You'll find 8 point defects in crystals that contain aluminium listed below together with their distance to the site's neighbours and change in volume per atom, each calculated with PBE+D3 using GPAW 26.7.0.

```
crystal    crystal structure                                                                 defect  mean distance to neighbours (Å)  change in volume (%)
AlGa2N3                 P3m1                                              S-doped, cell of 24 atoms                            2.301                   5.6
Al2AsP                    Cm                      25% Te, −3.6% biaxial strain in the (11-20) plane                            2.644                   2.6
AlP              zinc blende                                              S-doped, cell of 32 atoms                            2.445                  −0.6
GaAlP2                   R3m                                                                 25% Ge                            2.422                   0.7
Al2PN                    R3m                                                               12.5% Si                            1.836                  −1.6
Al2SeS                 P-6m2  Sb-doped, −2.25% biaxial strain in the (0001) plane, cell of 32 atoms                            2.669                   1.9
GaAlN2                  R-3m                                                                12.5% C                            2.093                   1.8
Al2GaInN4                 Pm                                                                  25% C                            2.051                   3.7
```

There is no obvious link between the change in volume per atom and the distance to the site's neighbours here. The mean change in volume per atom is 0.3 % for the 4 crystals that contain phosphorus and 3.2 % for all the others. The change in volume per atom is largest for S-doped AlGa2N3, at 5.6 %, and smallest for Al2PN with 12.5% Si, at −1.6 %.